Calculated lattice parameter c and density of states near the Fermi level for crystals with the rutile structure

Below you'll find the lattice parameter c and density of states near the Fermi level of 12 crystals with the rutile structure. Everything was calculated in VASP at the PBEsol level.

| crystal | c (Å) | DOS within 0.2 eV of the Fermi level (states/eV per atom) |
|---|---|---|
| ReO2 | 2.6796 | 0.63 |
| Mo2N | 2.9162 | 0.71 |
| MoO2 | 3.1620 | 0.53 |
| IrO2 | 3.1646 | 0.48 |
| MoSe2 | 3.3017 | 0.65 |
| FePb2 | 3.3883 | 1.00 |
| BiO2 | 3.5319 | 0.38 |
| GeSe2 | 3.7670 | 0.48 |
| AgO2 | 3.9812 | 0.33 |
| LaH2 | 4.1246 | 0.50 |
| GeTe2 | 4.1255 | 0.82 |
| PbSe2 | 4.1969 | 0.69 |

Sorting by density of states near the Fermi level doesn't put lattice parameter c in any recognisable order here. Of all the crystals listed, PbSe2 comes out with the largest lattice parameter c, 4.1969 Å, while ReO2 has the smallest, 2.6796 Å.